This table holds calculated mean nearest-neighbour distance and density for 11 crystals that contain tungsten. The calculations were done in the unnamed plane-wave code at the r2SCAN level. The mean atomic mass in the table is not a result of the calculations. It follows directly from the formula.

<table>
<tr><th>crystal</th><th>structure</th><th>mean nearest-neighbour distance (Å)</th><th>mean atomic mass (u)</th><th>density (g/cm³)</th></tr>
<tr><td>TaCuW2</td><td>P4mm</td><td>2.69</td><td>153</td><td>16.54</td></tr>
<tr><td>Ta2CuW</td><td>P4/mmm</td><td>2.74</td><td>152</td><td>15.88</td></tr>
<tr><td>TiW2</td><td>I4/mmm</td><td>2.71</td><td>139</td><td>14.44</td></tr>
<tr><td>Ta2VWC2</td><td>P3m1</td><td>2.12</td><td>103</td><td>13.50</td></tr>
<tr><td>W2SiC</td><td>Pmm2</td><td>2.28</td><td>102</td><td>12.95</td></tr>
<tr><td>HfWSi</td><td>P3m1</td><td>2.54</td><td>130</td><td>12.16</td></tr>
<tr><td>HfWSi2</td><td>P-6m2</td><td>2.60</td><td>105</td><td>10.68</td></tr>
<tr><td>Zr2V2ReW</td><td>C2/m</td><td>2.77</td><td>109</td><td>10.54</td></tr>
<tr><td>NaInW2O8</td><td>P2</td><td>1.89</td><td>53</td><td>7.23</td></tr>
<tr><td>ReW3O12</td><td>Pmm2</td><td>1.81</td><td>58</td><td>7.03</td></tr>
<tr><td>Al5CuWMo</td><td>P4/mmm</td><td>2.66</td><td>60</td><td>6.86</td></tr>
</table>

The highest density in the table belongs to TaCuW2, at 16.54 g/cm³. The lowest belongs to Al5CuWMo, at 6.86 g/cm³. In most cases, the crystals with a higher mean atomic mass are also those with a higher density. One exception is Zr2V2ReW. Its mean atomic mass is higher than that of W2SiC (109 u against 102 u), and still its density, at 10.54 g/cm³, is lower than that of W2SiC, at 12.95 g/cm³. Density equals mean atomic mass over volume per atom. The atoms of Zr2V2ReW are heavier than those of W2SiC, yet each occupies more room (17.18 Å³ against 13.07 Å³), and this is why Zr2V2ReW ends up the less dense of the two. Another such case is HfWSi compared with Ta2VWC2. The mean atomic mass of HfWSi, 130 u, is higher than the 103 u found for Ta2VWC2, yet the density of HfWSi (12.16 g/cm³) is lower than that of Ta2VWC2 (13.50 g/cm³). The volume per atom of HfWSi is 17.77 Å³, that of Ta2VWC2 only 12.73 Å³. This difference accounts for the lower density of HfWSi, despite its heavier atoms, because density is the mean atomic mass divided by the volume per atom. The mean density is 15.31 g/cm³ for the 3 crystals that contain tantalum and 10.24 g/cm³ for all others.